Below are 8 crystals of three elements. Their longitudinal speed of sound and Young's modulus come from PBE calculations carried out in SIESTA 5.4.2.

```
crystal,structure,longitudinal speed of sound (km/s),Young's modulus (GPa)
LiInSe2,R-3m,3.9,70
InTlTe2,I4/mcm,2.3,26
Mg3GaC,Pm-3m,6.4,106
ZnCd3O4,Pm-3m,5.5,154
InAu2Pd,Pmmm,3.5,85
KAuO2,P2_1/c,3.8,69
ZnCdSe2,Pmc2_1,3.9,51
AlGa2Sb3,I-4m2,4.2,72
```

Comparing any two crystals, the one with the higher Young's modulus usually has the higher longitudinal speed of sound too. The tendency does not hold for InAu2Pd and ZnCdSe2. Although InAu2Pd has the higher Young's modulus, 85 GPa compared with 51 GPa, its longitudinal speed of sound of 3.5 km/s is lower than the 3.9 km/s of ZnCdSe2. Of all entries, ZnCd3O4 has the highest Young's modulus (154 GPa) and InTlTe2 has the lowest (26 GPa).